Computed minimum direct gaps for a set of crystals with the wurtzite structure

For 10 crystals with the wurtzite structure, the minimum direct gaps were calculated with HSE06@PBE using GPAW, and the results are given below. These calculations were performed on structures that had already been relaxed at the r2SCAN level. No calculation is required for the mean atomic mass, which is fixed by the formula.

| crystal | mean atomic mass (u) | minimum direct gap (eV) |
|---|---|---|
| BN | 12.4 | 9.985 |
| SiC | 20.0 | 5.081 |
| ZnS | 48.7 | 3.375 |
| MgTe | 76.0 | 3.239 |
| AlP | 29.0 | 3.227 |
| GaN | 41.9 | 3.210 |
| ZnSe | 72.2 | 2.338 |
| GaP | 50.3 | 2.139 |
| CdS | 72.2 | 2.045 |
| CdTe | 120.0 | 1.372 |

The mean atomic mass and the minimum direct gap largely run in opposite directions: the larger the minimum direct gap, the lower the mean atomic mass in most cases. One deviation is found for MgTe and GaP. The minimum direct gap is 3.239 eV for MgTe and 2.139 eV for GaP, while the mean atomic mass is 76.0 u and 50.3 u, so the mean atomic mass of MgTe is higher despite its larger minimum direct gap.

The minimum direct gap ranges from 1.372 eV for CdTe to 9.985 eV for BN. MgTe and AlP have nearly the same minimum direct gap (3.239 eV and 3.227 eV), but clearly different values of the mean atomic mass (76.0 u and 29.0 u).